For 9 point defects in crystals that contain germanium, the substitution energy, change in volume per atom and distance to the site's neighbours were calculated with PBE in GPAW and are given in the table.

```
crystal,crystal structure,defect,substitution energy (eV),change in volume (%),mean distance to neighbours (Å)
CoGe,P2_13,"Ru-doped, cell of 32 atoms",0.022,1.262,2.700
Si2Ge3Sn,I-4m2,"In-doped, cell of 30 atoms",0.413,-0.028,2.615
MoSiGe,I4mm,"Sn-doped, cell of 27 atoms",1.023,1.811,2.756
YAl2Ge2,P-3m1,"Bi-doped, cell of 30 atoms",1.235,2.888,2.814
ZnGeN2,R3m,"S-doped, cell of 28 atoms",0.712,5.910,2.360
Si4Ge3C,P-43m,"Ga-doped, cell of 32 atoms",0.120,0.606,2.156
SiGe2Sn,R3m,"In-doped, cell of 28 atoms",-0.044,1.658,2.662
Ge3Sn,P3m1,"Ga-doped, cell of 36 atoms",0.061,-0.082,2.580
Si3Ge4Sn,Amm2,"Ga-doped, −2% biaxial strain in the (001) plane, cell of 32 atoms",-0.335,-0.622,2.439
```

The substitution energy mostly increases along with the change in volume per atom. In-doped SiGe2Sn does not follow this tendency. Compared with In-doped Si2Ge3Sn, it has the larger change in volume per atom (1.658 % against -0.028 %), but the lower substitution energy (-0.044 eV against 0.413 eV). The substitution energy ranges from -0.335 eV for Ga-doped Si3Ge4Sn to 1.235 eV for Bi-doped YAl2Ge2. Crystals that contain tin, 4 in number, have a mean substitution energy of 0.024 eV. For the others the mean is 0.622 eV.

The energies listed are for neutral defects. Atoms are taken as exchanged with the pure elements.